Mean nearest-neighbour distance and density of crystals of space group Pmma

We calculate the mean nearest-neighbour distance and density of 10 crystals of space group Pmma with PBEsol, running VASP, and collect the results in this table. The mean atomic mass column needs only the formula of each crystal, not a calculation.

```
crystal,mean atomic mass (u),mean nearest-neighbour distance (Å),density (g/cm³)
MgZrAl2O6,26.55,1.912,4.65
Al4CdCo,46.55,2.462,4.79
ZnAl,46.18,2.748,4.95
Li4In2SbAs,56.76,2.774,5.07
InCu3O2,56.24,1.927,6.15
CaHfAl2O6,36.85,1.935,6.25
InAg3O2,78.40,2.104,7.41
Fe2CoNi,57.33,2.466,8.86
Ag3AuSn4,124.43,2.808,9.19
InAu3O2,122.95,2.084,10.96
```

In most cases, a crystal whose mean atomic mass is higher also has a higher density. Al4CdCo and CaHfAl2O6 run against this tendency: Al4CdCo has the higher mean atomic mass (46.55 u against 36.85 u), yet its density is lower (4.79 g/cm³ against 6.25 g/cm³). Density equals mean atomic mass over volume per atom. The mean atomic mass is higher for Al4CdCo, but its volume per atom of 16.15 Å³ exceeds the 9.79 Å³ of CaHfAl2O6, so Al4CdCo has the lower density. The density ranges from 4.65 g/cm³ for MgZrAl2O6 to 10.96 g/cm³ for InAu3O2.